# Computed values: maximum shift of a host atom and outward shift of the neighbours of point defects in crystals that contain tellurium

Each row is one of 7 point defects in crystals that contain tellurium. The maximum shift of a host atom and outward shift of the neighbours come from calculations with PET-OMat-S. The program was UPET 0.3.1.

```
crystal      crystal structure                                                                 defect  max. shift of a host atom (Å)  mean outward shift of neighbours (Å)
ZnCdTe2                    R3m                   Te vacancy (next to 3 Cd and 1 Zn), cell of 27 atoms                           0.76                                -0.367
Mg3CdTe3Se                Pmm2                   Te vacancy (next to 1 Cd and 3 Mg), cell of 31 atoms                           1.18                                -0.211
BiSb3Te4Se2                  –            Se vacancy (next to 2 Bi and 4 Sb), sheet, cell of 19 atoms                           0.40                                -0.134
BiSbTe3                      –                             Te-on-Bi antisite, sheet, cell of 35 atoms                           0.15                                -0.093
SnPbTe2                   R-3m                                    Sn-on-Pb antisite, cell of 28 atoms                           0.05                                -0.048
KLiTe                   P4/nmm  Te vacancy, +1.5% biaxial strain in the (001) plane, cell of 23 atoms                           0.04                                 0.002
Pb4TeSeS2                 P2/m                       Pb-on-S antisite (site 1 of 2), cell of 32 atoms                           0.17                                 0.114
```

The Te vacancy in Mg3CdTe3Se has the largest maximum shift of a host atom in the table, at 1.18 Å. The Te vacancy in KLiTe has the smallest maximum shift of a host atom, at 0.04 Å. Compare the maximum shift of a host atom with the outward shift of the neighbours. In most cases the crystal whose maximum shift of a host atom is larger has the smaller outward shift of the neighbours. The Pb-on-S antisite in Pb4TeSeS2 and the Sn-on-Pb antisite in SnPbTe2 break the pattern. With 0.17 Å against 0.05 Å, the Pb-on-S antisite in Pb4TeSeS2 has the larger maximum shift of a host atom. Its outward shift of the neighbours of 0.114 Å is larger than the -0.048 Å of the Sn-on-Pb antisite in SnPbTe2.